### Computed band gap, density and volume per atom of crystals that contain antimony

The data set covers 15 crystals that contain antimony. For each crystal it gives band gap, density and volume per atom, calculated with PBEsol+D3 using SIESTA 5.4.2.

| crystal | band gap (eV) | density (g/cm³) | volume per atom (Å³) |
|---|---|---|---|
| KSbO3 (R-3) | 2.549 | 4.45 | 15.6 |
| Ba2BiSbO6 (Fm-3m) | 1.411 | 7.37 | 15.8 |
| K2BiSbO6 (R3) | 1.454 | 5.10 | 16.4 |
| Al6SbAs2P3 (Cm) | 0.623 | 3.24 | 22.5 |
| Sb2Se3 (Pnma) | 0.730 | 6.10 | 26.2 |
| BiSbSe3 (R3m) | 0.000 | 7.03 | 26.8 |
| GaInSbP (Pmm2) | 0.000 | 5.21 | 26.9 |
| Ga5Sb4As (Imm2) | 0.000 | 5.52 | 27.4 |
| In6SbAs2P3 (Cm) | 0.000 | 5.29 | 27.6 |
| Sr2AuSb (Heusler) | 0.436 | 7.08 | 29.0 |
| In6Sb2As3P (Pmm2) | 0.000 | 5.56 | 29.6 |
| Sb4Te5S (Pm) | 0.000 | 6.40 | 30.0 |
| GaIn3Sb3P (Pmm2) | 0.000 | 5.50 | 30.6 |
| GaInSb2 (R3m) | 0.000 | 5.63 | 31.5 |
| AlIn6Sb7 (R3m) | 0.000 | 5.52 | 33.7 |

The volume per atom ranges from 15.6 Å³ for KSbO3 to 33.7 Å³ for AlIn6Sb7. A larger volume per atom tends to go with a smaller band gap. Compare Sr2AuSb with BiSbSe3. The volume per atom of Sr2AuSb, 29.0 Å³, is larger than the 26.8 Å³ of BiSbSe3. The band gap of Sr2AuSb, 0.436 eV, is larger than the 0.000 eV of BiSbSe3. This goes against the tendency. For the 3 crystals that contain oxygen, the volume per atom averages 15.9 Å³. For all others it averages 28.5 Å³. KSbO3 and Ba2BiSbO6 have nearly the same volume per atom, 15.6 Å³ and 15.8 Å³. Their band gaps differ clearly, at 2.549 eV and 1.411 eV.